This page collects the maximum zone-centre phonon frequency without LO shift, formation energy, birefringence and refractive index of 10 crystals of space group P6_3/mmc, as calculated with PBEsol in VASP.

| crystal | max. phonon at Γ, no LO shift (cm⁻¹) | formation energy (eV/atom) | birefringence, extraordinary less ordinary index | long-wavelength refractive index |
|---|---|---|---|---|
| RbBr | 94.33 | -1.81 | 0.05 | 1.484 |
| RbCdBr3 | 186.07 | -1.35 | 0.04 | 1.865 |
| CsZnBr3 | 198.90 | -1.38 | 0.07 | 1.910 |
| CsCaBr3 | 282.26 | -2.10 | 0.02 | 1.748 |
| CsMgBr3 | 328.65 | -1.81 | 0.01 | 1.792 |
| CsInO2 | 463.91 | -1.53 | -0.07 | 2.163 |
| AlAuS2 | 501.71 | -0.74 | 0.36 | 2.841 |
| LaAgO2 | 627.69 | -2.25 | -0.07 | 2.217 |
| YAgO2 | 652.76 | -2.35 | -0.08 | 2.261 |
| YGaO3 | 707.88 | -2.84 | -0.01 | 2.061 |

The maximum zone-centre phonon frequency without LO shift is highest for YGaO3 and lowest for RbBr, at 707.88 cm⁻¹ and 94.33 cm⁻¹ respectively. On the whole, crystals with a higher refractive index also have a higher maximum zone-centre phonon frequency without LO shift, though the trend is not strict. Comparing AlAuS2 and YGaO3 shows an exception. The refractive index is higher for AlAuS2 (2.841) than for YGaO3 (2.061). The maximum zone-centre phonon frequency without LO shift, however, is lower for AlAuS2 (501.71 cm⁻¹) than for YGaO3 (707.88 cm⁻¹). Another counter-example: although RbCdBr3 has a higher refractive index than CsCaBr3 (1.865 and 1.748 respectively), its maximum zone-centre phonon frequency without LO shift is lower, at 186.07 cm⁻¹ compared with 282.26 cm⁻¹. Of the crystals in the table, 5 contain bromine. Their mean maximum zone-centre phonon frequency without LO shift is 218.04 cm⁻¹, while that of the others is 590.79 cm⁻¹.